Density of states near the Fermi level and formation energy computed for crystals of space group Imm2

Listed below are the density of states near the Fermi level and formation energy of 12 crystals of space group Imm2, as calculated using PBE and the GPAW code.

| crystal | DOS within 0.2 eV of the Fermi level (states/eV per atom) | formation energy (eV/atom) |
|---|---|---|
| W2MoSi4Ge2 | 0.13 | −0.24 |
| BaSrSb | 0.46 | −0.85 |
| Ti2AlAs | 0.89 | −0.50 |
| CaZn2Si2 | 0.25 | −0.22 |
| InB2Sb3 | 0.10 | 0.36 |
| AlCuPt | 0.30 | −0.58 |
| TiNbO4 | 0.59 | −2.75 |
| Ge9Pb | 0.08 | 0.07 |
| SrZn2Si2 | 0.25 | −0.23 |
| SiPb2 | 0.21 | 0.37 |
| TaNbWC3 | 0.40 | −0.37 |
| TiVO4 | 0.47 | −2.62 |

For most of the crystals, a higher density of states near the Fermi level goes together with a lower formation energy. Not all crystals follow this pattern. The density of states near the Fermi level is higher for Ti2AlAs (0.89 states/eV per atom) than for BaSrSb (0.46 states/eV per atom), whereas the formation energy of Ti2AlAs (−0.50 eV/atom) is higher than that of BaSrSb (−0.85 eV/atom). The trend is also broken by CaZn2Si2 relative to W2MoSi4Ge2: despite a higher density of states near the Fermi level (0.25 states/eV per atom versus 0.13 states/eV per atom), CaZn2Si2 shows a formation energy of −0.22 eV/atom, which is higher than the −0.24 eV/atom of W2MoSi4Ge2. The formation energy ranges from −2.75 eV/atom for TiNbO4 to 0.37 eV/atom for SiPb2. The 3 crystals that contain titanium have a mean formation energy of −1.96 eV/atom, compared with −0.19 eV/atom for the remainder.